Here are the calculated volume per atom and band gap for 13 crystals of space group P2_1/c, obtained with PBEsol in Quantum ESPRESSO.

| crystal | volume per atom (Å³) | band gap (eV) |
|---|---|---|
| TaMoO4 | 10.57 | 0.000 |
| TiNbO4 | 11.07 | 0.000 |
| ZrTiO4 | 11.48 | 2.174 |
| TaNbO4 | 11.66 | 0.000 |
| Sr2ZnWO6 | 12.39 | 3.038 |
| Na2Zn2O3 | 12.77 | 1.071 |
| Pd7Se2 | 15.36 | 0.000 |
| CsHSO4 | 16.24 | 5.663 |
| PdPtAs4 | 17.92 | 0.000 |
| ZrS2 | 19.85 | 0.485 |
| CdP4 | 20.11 | 0.164 |
| CoAuTe4 | 23.21 | 0.000 |
| Na3YCl6 | 24.78 | 5.184 |

Sorting by volume per atom does not sort the band gap in any recognizable way.